Calculations with r2SCAN+rVV10 in VASP 6.6.1 provide the Fermi velocity and density of states near the Fermi level of 7 elemental crystals, which are given in the table below. The crystal structures had been relaxed with PBEsol before these calculations.

| crystal | mean Fermi velocity (×10⁵ m/s) | DOS within 0.2 eV of the Fermi level (states/eV per atom) |
|---|---|---|
| Pd (hcp) | 2.7 | 2.166 |
| Ni (hcp) | 2.4 | 1.683 |
| Rh (fcc) | 6.5 | 1.204 |
| Tc (hcp) | 5.5 | 0.963 |
| Ir (fcc) | 8.3 | 0.859 |
| Co (fcc) | 5.3 | 0.664 |
| Cu (fcc) | 11.5 | 0.284 |

On the whole, the crystals with the higher Fermi velocity are those with the lower density of states near the Fermi level. Not every pair follows this pattern. For Rh the Fermi velocity is 6.5 ×10⁵ m/s and for Co it is 5.3 ×10⁵ m/s, so Rh has the higher Fermi velocity, yet the density of states near the Fermi level of Rh, 1.204 states/eV per atom, is higher than the 0.664 states/eV per atom of Co. The Fermi velocity ranges from 2.4 ×10⁵ m/s for Ni to 11.5 ×10⁵ m/s for Cu. For the 3 crystals that have the hcp structure, the Fermi velocity averages 3.5 ×10⁵ m/s, against 7.9 ×10⁵ m/s for the other crystals.